r2SCAN calculations in the unnamed code give the substitution energy, maximum gap near the Fermi level and distance to the site's neighbours shown below for 7 palladium-doped crystals.

| crystal | crystal structure | defect | substitution energy (eV) | max. gap near the Fermi level (eV) | mean distance to neighbours (Å) |
|---|---|---|---|---|---|
| Si3N4 | P31c | Pd-doped, cell of 28 atoms | 8.3 | 2.69 | 1.99 |
| ZrO2 | P4_2/nmc | Pd-doped, cell of 48 atoms | 10.9 | 2.20 | 2.02 |
| TiO2 | I4_1/amd | Pd-doped, cell of 30 atoms | 9.6 | 1.96 | 1.98 |
| KY2CuS4 | Cmcm | Pd-doped, cell of 32 atoms | 0.9 | 1.04 | 2.44 |
| CuSbS2 | Pnma | Pd-doped, cell of 32 atoms | 1.0 | 0.74 | 2.39 |
| Cu2O | Pn-3m | Pd-doped, cell of 48 atoms | 0.5 | 0.46 | 2.04 |
| Cu3PSe4 | Pmn2_1 | Pd-doped, cell of 32 atoms | 0.6 | 0.31 | 2.48 |

Crystals whose maximum gap near the Fermi level is larger tend to have a higher substitution energy as well. An exception: Pd-doped Si3N4 has the larger maximum gap near the Fermi level (2.69 eV against 2.20 eV for Pd-doped ZrO2) but a lower substitution energy (8.3 eV against 10.9 eV). Values of maximum gap near the Fermi level run from 0.31 eV (Pd-doped Cu3PSe4) up to 2.69 eV (Pd-doped Si3N4). The defects are neutral, and their energies are for atoms exchanged with the pure elements.